This table gathers effective electron mass, effective hole mass and volume per atom for 8 crystals that contain zirconium. All of them came from PBEsol calculations run in VASP 6.6.1.

<table>
<tr><th>crystal</th><th>structure</th><th>electron mass (mₑ)</th><th>hole mass (mₑ)</th><th>volume per atom (Å³)</th></tr>
<tr><td>Li2ZrN2</td><td>P-3m1</td><td>0.710</td><td>0.50</td><td>10.0</td></tr>
<tr><td>ZrSi2GeO8</td><td>I-4m2</td><td>0.382</td><td>1.99</td><td>10.2</td></tr>
<tr><td>Li2ZrSiO5</td><td>P4/nmm</td><td>1.069</td><td>1.51</td><td>10.9</td></tr>
<tr><td>ZrHfO4</td><td>P2_12_12</td><td>1.403</td><td>2.39</td><td>12.2</td></tr>
<tr><td>Sc2ZrPbO6</td><td>R32</td><td>0.755</td><td>2.96</td><td>12.7</td></tr>
<tr><td>Zr2HfGeS8</td><td>C222</td><td>0.446</td><td>0.67</td><td>23.4</td></tr>
<tr><td>Cs2Zr2Au2PN3</td><td>Fmm2</td><td>0.292</td><td>0.34</td><td>26.3</td></tr>
<tr><td>ZrHfTeSeS2</td><td>C2</td><td>1.254</td><td>1.33</td><td>31.7</td></tr>
</table>

No clear link between the effective hole mass and the volume per atom emerged from these values. The volume per atom ranged from 10.0 Å³ for Li2ZrN2 to 31.7 Å³ for ZrHfTeSeS2. Averaged over the 4 crystals that contain oxygen, the volume per atom came to 11.5 Å³. For the others it was 22.9 Å³.